# Results for crystals of two elements: Debye temperature, longitudinal speed of sound and elastic constant C12

The table lists the Debye temperature, longitudinal speed of sound and elastic constant C12 of 17 crystals of two elements, calculated with PBE in CP2K.

```
crystal,elastic Debye temperature (K),longitudinal speed of sound (km/s),C12 (GPa)
NbC (zinc blende),462,6.990,169
TaP (I4_1md),433,5.732,162
FeCo (CsCl type),508,6.325,158
TiPd3 (Cu3Au type),399,5.468,139
NiO (rock salt),509,6.478,130
RuGe (CsCl type),354,5.366,116
Ag2O (Pn-3m),104,3.308,67
YZr3 (Cu3Au type),237,4.217,64
ZnS (zinc blende),350,5.354,56
SrSi2 (P4_332),352,5.476,48
HfAl2 (cubic Laves),446,5.672,48
NbGe (rock salt),334,5.294,45
Ge3Pb (P-6m2),216,3.552,32
La3Sn (Cu3Au type),186,3.250,32
YAs (rock salt),349,5.180,25
GeTe (rock salt),283,4.134,0
ZnCl2 (I-42d),158,2.364,-2
```

NbC had the highest longitudinal speed of sound, 6.990 km/s, and ZnCl2 the lowest, 2.364 km/s. Crystals with a higher Debye temperature mostly had a higher longitudinal speed of sound as well. This did not hold for FeCo and NbC. FeCo had a higher Debye temperature (508 K, against 462 K for NbC), and yet its longitudinal speed of sound was lower: 6.325 km/s against 6.990 km/s.